**Maximum atomic spin moment and density of crystals of space group Pm-3m**

Values for maximum atomic spin moment and density of 13 crystals of space group Pm-3m come from PBEsol calculations run in VASP.

```
crystal   max. spin moment of an atom (μB)  density (g/cm³)
CeIr3B                               0.167           16.061
GdAg3B                               6.793            9.293
Fe13Ge3                              2.431            8.784
VGaCo2                               0.817            8.564
VCo3N                                1.243            7.927
Mn3GeC                               0.966            7.886
GaFe3B                               1.453            7.625
Eu4Se3S                              6.561            7.074
Mn4Te3Se                             4.045            6.636
GaFe3P                               1.836            6.461
MgNi3O4                              1.251            6.212
MgMn3C                               1.845            5.885
CeB6                                 0.487            4.975
```

At 16.061 g/cm³, the density of CeIr3B is the highest here. The density of CeB6, 4.975 g/cm³, is the lowest. There is no clear relation between the density and the maximum atomic spin moment in this table.